Table contents: Young's modulus and elastic constant C33 of 15 crystals of space group P-3m1, from PET-OMat-S calculations performed with UPET 0.3.1.

| crystal | Young's modulus (GPa) | C33 (GPa) |
|---|---|---|
| Al2PdGe2 | 18.28 | 76 |
| In2CuAu | 39.16 | 131 |
| Ni2HgSe3 | 46.13 | 52 |
| Fe3Co4Ni2Ge3 | 76.72 | 282 |
| ZnFe2HgSb4 | 82.58 | 139 |
| Ni2IrSi6 | 93.67 | 227 |
| Ni3CuAu2Sn6 | 97.82 | 163 |
| AlSb2P3 | 109.17 | 126 |
| Ni3Pd | 166.60 | 306 |
| Fe2Ni9Pt | 232.86 | 350 |
| NiCuRu4 | 286.10 | 396 |
| Hf3Al2W3C4 | 296.22 | 325 |
| Zr2TaN3 | 300.73 | 363 |
| RuMoN2 | 306.16 | 586 |
| TiMo2N3 | 478.75 | 673 |

The Young's modulus ranges from 18.28 GPa for Al2PdGe2 to 478.75 GPa for TiMo2N3. The data show a general trend of Young's modulus rising with elastic constant C33. Fe3Co4Ni2Ge3 deviates from this trend: its elastic constant C33 (282 GPa) exceeds that of AlSb2P3 (126 GPa), yet its Young's modulus (76.72 GPa) is lower than that of AlSb2P3 (109.17 GPa). Calculations of this type do not determine synthesisability. Several of the crystals considered may exist only on paper.